Band gap, surface energy, ionisation energy and mean nearest-neighbour distance computed for a set of films that contain scandium

For this entry we calculated the band gap, surface energy, ionisation energy and mean nearest-neighbour distance of 11 films that contain scandium, using PBEsol as implemented in Quantum ESPRESSO.

<table>
<tr><th>crystal</th><th>crystal structure</th><th>film</th><th>band gap (eV)</th><th>surface energy (J/m²)</th><th>ionisation energy (eV)</th><th>mean nearest-neighbour distance (Å)</th></tr>
<tr><td>ScAlN2(10-10)</td><td>R-3m</td><td>4.4 Å</td><td>0.2</td><td>2.9</td><td>3.53</td><td>1.93</td></tr>
<tr><td>YSc4N5(100)</td><td>I4/m</td><td>3.6 Å</td><td>1.0</td><td>1.7</td><td>3.52</td><td>2.09</td></tr>
<tr><td>Y2ScAlO6(11-20)</td><td>R-3</td><td>10.9 Å</td><td>3.8</td><td>1.2</td><td>6.03</td><td>1.97</td></tr>
<tr><td>Sc3InN4(110)</td><td>P4/mmm</td><td>6.8 Å</td><td>1.2</td><td>1.2</td><td>3.96</td><td>2.19</td></tr>
<tr><td>Sc3Al2N5(110)</td><td>I4/mmm</td><td>6.5 Å</td><td>1.0</td><td>1.2</td><td>3.67</td><td>2.06</td></tr>
<tr><td>YSc2N3(010)</td><td>Immm</td><td>4.6 Å</td><td>0.4</td><td>1.1</td><td>3.13</td><td>2.15</td></tr>
<tr><td>Sc3Ga2N5(110)</td><td>I4/mmm</td><td>8.8 Å</td><td>0.7</td><td>1.1</td><td>3.95</td><td>2.12</td></tr>
<tr><td>Y2ScInN4(110)</td><td>P4mm</td><td>9.5 Å</td><td>1.1</td><td>1.0</td><td>3.53</td><td>2.26</td></tr>
<tr><td>ScTaO4(001)</td><td>C2/m</td><td>19.5 Å</td><td>3.4</td><td>0.7</td><td>6.75</td><td>1.93</td></tr>
<tr><td>Sc2O3(0001)</td><td>P-3m1</td><td>16.7 Å</td><td>3.7</td><td>0.6</td><td>6.95</td><td>2.10</td></tr>
<tr><td>Sc2BiBrO4(101)</td><td>P4/mmm</td><td>7.2 Å</td><td>2.9</td><td>0.5</td><td>5.46</td><td>2.09</td></tr>
</table>

The largest band gap belongs to Y2ScAlO6(11-20), with 3.8 eV, and the smallest band gap to ScAlN2(10-10), with 0.2 eV. The ionisation energy and the band gap mostly rise together here, with a few crystals out of step. For Sc3Ga2N5(110) and Y2ScInN4(110) the rule breaks down. The ionisation energy is 3.95 eV for Sc3Ga2N5(110) and 3.53 eV for Y2ScInN4(110), while the band gap is 0.7 eV for Sc3Ga2N5(110) and 1.1 eV for Y2ScInN4(110), so the band gap of Sc3Ga2N5(110) is smaller.